# Computed elastic constant C12 and volume per atom, crystals of space group P-3m1

The table lists elastic constant C12 and volume per atom for 13 crystals of space group P-3m1, calculated with PET-OMAD-S in UPET.

\begin{tabular}{lrr}
\hline
crystal & C12 (GPa) & volume per atom (Å³) \\
\hline
Ir3Si2 & 184 & 14.02 \\
HfTi2N3 & 125 & 10.02 \\
W2TeO9 & 102 & 13.99 \\
AlIn2As3 & 43 & 21.05 \\
SrMg2Si2 & 37 & 25.48 \\
WMo3N4 & 235 & 9.87 \\
YGa5N6 & 133 & 10.23 \\
Hf2TiC3 & 119 & 11.48 \\
Ba2ZrTiSe6 & 30 & 26.09 \\
NbBiTe2 & 39 & 26.54 \\
LiGaS2 & 54 & 16.20 \\
Y3Mg2Sn & 32 & 25.70 \\
TiMoN2 & 161 & 9.61 \\
\hline
\end{tabular}

WMo3N4 has the highest elastic constant C12 (235 GPa), Ba2ZrTiSe6 the lowest (30 GPa). Crystals with a higher elastic constant C12 mostly have a smaller volume per atom. The comparison between Ir3Si2 and HfTi2N3 breaks the pattern. The elastic constant C12 is 184 GPa for Ir3Si2 and 125 GPa for HfTi2N3, but the volume per atom of Ir3Si2, 14.02 Å³, is larger than the 10.02 Å³ found for HfTi2N3. Averaged over the 4 crystals that contain nitrogen, the elastic constant C12 is 164 GPa, against 71 GPa for the remaining ones.